**Calculated band gap, lattice parameter c and lattice parameter b for crystals of space group P-1 that contain arsenic**

I calculated the band gap, lattice parameter c and lattice parameter b of 6 crystals of space group P-1 that contain arsenic with PBE, using the unnamed plane-wave code, and the table lists the results.

```
crystal        band gap (eV)  c (Å)   b (Å)
LaMnCuIr2As12          0.000   7.47  7.4559
LaMnCrIr2As12          0.000   7.44  7.4304
LaMnFeIr2As12          0.382   7.37  7.3608
Li2BiAsCl12            0.450  11.25  6.8332
In2AsO5                1.603   7.10  6.5838
Li2BiAsF12             2.835   9.27  5.5255
```

Of the crystals listed, LaMnCuIr2As12 has the largest lattice parameter b, 7.4559 Å, and Li2BiAsF12 the smallest, 5.5255 Å. I see a general tendency for the band gap to be smaller in crystals whose lattice parameter b is larger. The band gaps from PBE tend to be smaller than measured band gaps.